**Distance to the site's neighbours, change in volume per atom and density of states near the Fermi level for a set of aluminium-doped crystals**

Set out below are the distance to the site's neighbours, change in volume per atom and density of states near the Fermi level of 11 aluminium-doped crystals. Every value was calculated with VASP 6.6.1, using r2SCAN.

| crystal | crystal structure | defect | mean distance to neighbours (Å) | change in volume (%) | DOS within 0.4 eV of the Fermi level (states/eV per atom) |
|---|---|---|---|---|---|
| Pd | fcc | Al-doped, cell of 27 atoms | 2.7271 | -0.454 | 1.46 |
| Mo3Si | Fm-3m | Al-doped, cell of 32 atoms | 2.7034 | 0.562 | 0.69 |
| Cs2CoF6 | Fm-3m | Al-doped, cell of 36 atoms | 1.8187 | -0.756 | 0.53 |
| YRu2Si2 | I4/mmm | Al-doped, cell of 25 atoms | 2.4634 | 0.981 | 0.47 |
| IrRuO4 | P-42_1m | Al-doped, cell of 24 atoms | 1.9111 | -1.730 | 0.45 |
| HfNi2Si2 | I4/mmm | Al-doped, cell of 25 atoms | 2.4020 | 1.326 | 0.41 |
| Ga2InAu2 | P6_3/mmc | Al-doped, cell of 30 atoms | 2.7012 | -1.480 | 0.30 |
| Ag3Hg | Cu3Au type | Al-doped, cell of 32 atoms | 2.8861 | -0.940 | 0.26 |
| NiSi | Pmmn | Al-doped, cell of 32 atoms | 2.4163 | 0.276 | 0.23 |
| MgCu4Sn | F-43m | Al-doped, cell of 24 atoms | 2.9097 | -0.716 | 0.16 |
| Si2GeC | R3m | Al-doped, cell of 28 atoms | 2.3403 | 0.200 | 0.13 |

The extremes of density of states near the Fermi level are found in Al-doped Pd (1.46 states/eV per atom) and Al-doped Si2GeC (0.13 states/eV per atom). Knowing the change in volume per atom of a crystal in this set would tell one little about its density of states near the Fermi level.